**Computed distance to the site's neighbours and maximum gap near the Fermi level in point defects in crystals that contain silicon**

The table below lists the distance to the site's neighbours and maximum gap near the Fermi level of 6 point defects in crystals that contain silicon, which I calculated with PBEsol in Quantum ESPRESSO.

```
crystal	crystal structure	defect	mean distance to neighbours (Å)	max. gap near the Fermi level (eV)
Si2GeO6	C2	16.7% N	1.7672	3.10
Si3N4	I-43d	12.5% O	1.8132	3.10
TiSiO4	P2	Nb-doped, cell of 36 atoms	1.8740	3.78
HfSi2SnO8	I-4m2	In-doped, cell of 36 atoms	1.9580	2.44
SiC	R3m	4.76% Al	1.9828	1.58
SiN2	Pa-3	Ga-doped, cell of 24 atoms	2.0090	4.54
```

At one end of the range in distance to the site's neighbours stands Ga-doped SiN2 with 2.0090 Å, at the other Si2GeO6 with 16.7% N with 1.7672 Å. In this set, the distance to the site's neighbours and the maximum gap near the Fermi level appear to vary independently of each other.